**Table of minimum direct gaps for crystals that contain strontium**

We calculated minimum direct gaps for 13 crystals that contain strontium. The method was TPSS. The program was VASP. The results are listed below. Geometries were taken from a PBE relaxation done beforehand. The mean atomic mass is not a result of the calculations. It follows from the formula.

\begin{tabular}{lrrr}
\hline
crystal & structure & minimum direct gap (eV) & mean atomic mass (u) \\
\hline
Sr2HfSnO6 & P4/mmm & 3.05 & 56.84 \\
Sr2HfSnO6 & P4/mbm & 2.86 & 56.84 \\
SrTi2PbO6 & Amm2 & 2.57 & 48.65 \\
BaSrZrTiO6 & Pmmm & 2.44 & 46.00 \\
SrTiO3 & cubic perovskite & 2.28 & 36.70 \\
SrSnO3 & Imma & 1.85 & 50.87 \\
BaSrHfSnO6 & Pmmm & 3.41 & 61.81 \\
Sr2HfTiO6 & Pmm2 & 2.94 & 49.76 \\
SrSn2PbO6 & Amm2 & 2.31 & 62.82 \\
Sr2NbInO6 & Amm2 & 3.20 & 47.90 \\
Sr2HfTiO6 & Amm2 & 3.28 & 49.76 \\
Sr2TiSnO6 & P4/mmm & 3.03 & 43.78 \\
Sr2TiSnO6 & Fm-3m & 3.15 & 43.78 \\
\hline
\end{tabular}

The minimum direct gap ranges from 1.85 eV for SrSnO3 to 3.41 eV for BaSrHfSnO6. In this table, mean atomic mass and minimum direct gap show no clear relation. The 5 crystals that contain hafnium have a mean minimum direct gap of 3.11 eV. The others have a mean of 2.60 eV. SrTi2PbO6 and Sr2NbInO6 are close in mean atomic mass (48.65 u and 47.90 u). They are far apart in minimum direct gap (2.57 eV and 3.20 eV).